Electron affinity, band gap and ionisation energy in single layers

For 15 single layers I give here the electron affinity, band gap and ionisation energy. The values come from my own calculations with rSCAN, run in VASP 6.6.1. The structures used here had been relaxed beforehand with PBE, not with the method of the calculations themselves.

```
crystal    electron affinity (eV)  band gap (eV)  ionisation energy (eV)
Zr2PtSnS8                   5.579            1.2                     6.8
CrPSe4                      5.082            0.6                     5.7
CrPS4                       4.885            1.3                     6.2
PtS2                        4.724            2.0                     6.7
Pt2TeS3                     4.539            1.5                     6.0
PtTeS                       4.483            0.7                     5.2
Bi2S3                       4.469            1.7                     6.1
Sb2S3                       4.296            1.4                     5.7
In2ICl                      2.842            2.2                     5.1
InI                         2.712            2.4                     5.1
Sn2Pb2SO3                   2.530            2.2                     4.7
InCl                        2.483            3.1                     5.6
SnPbO2                      2.064            2.8                     4.9
SrBi2O4                     1.862            3.2                     5.0
BaBi2O4                     1.827            3.3                     5.1
```

Where one crystal has a higher ionisation energy than another, its electron affinity is usually larger too. Compare BaBi2O4 and Sn2Pb2SO3. Although the ionisation energy of BaBi2O4 (5.1 eV) is higher than that of Sn2Pb2SO3 (4.7 eV), the electron affinity of BaBi2O4 (1.827 eV) is smaller than that of Sn2Pb2SO3 (2.530 eV).

The ionisation energy ranges from 4.7 eV for Sn2Pb2SO3 to 6.8 eV for Zr2PtSnS8. The 4 crystals that contain oxygen have a mean ionisation energy of 4.9 eV. The others average 5.8 eV.